Quantum ESPRESSO 7.5 was used with PBEsol to calculate band gap and surface energy. The calculations cover 8 films that contain antimony. The table below gives the results.

```json
[
  {"crystal": "Sr4BiSb(100)", "crystal structure": "I4mm", "film": "10.0 Å", "band gap (eV)": 0.00, "surface energy (J/m²)": 0.50},
  {"crystal": "GeSb(001)", "crystal structure": "rock salt", "film": "8.6 Å", "band gap (eV)": 0.00, "surface energy (J/m²)": 0.42},
  {"crystal": "Ni3Sb(100)", "crystal structure": "Pmmn", "film": "6.3 Å", "band gap (eV)": 0.00, "surface energy (J/m²)": 1.44},
  {"crystal": "Sb4Te5Se(010)", "crystal structure": "Cm", "film": "8.5 Å", "band gap (eV)": 0.75, "surface energy (J/m²)": 0.38},
  {"crystal": "BiSb(001)", "crystal structure": "P2/m", "film": "12.8 Å", "band gap (eV)": 0.00, "surface energy (J/m²)": 0.30},
  {"crystal": "Al2BSbAs2(100)", "crystal structure": "Imm2", "film": "3.9 Å", "band gap (eV)": 1.54, "surface energy (J/m²)": 0.68},
  {"crystal": "In2Ni3Sb2(001)", "crystal structure": "C2/m", "film": "5.0 Å", "band gap (eV)": 0.00, "surface energy (J/m²)": 0.66},
  {"crystal": "Na2Mg2SbAs(110)", "crystal structure": "Pmma", "film": "6.7 Å", "band gap (eV)": 0.64, "surface energy (J/m²)": 0.60}
]
```

Knowing the surface energy of a crystal in this table says little about its band gap. For Ni3Sb(100), the surface energy is 1.44 J/m². No other crystal in the table reaches this value. At the other end, BiSb(001) has the lowest surface energy, 0.30 J/m².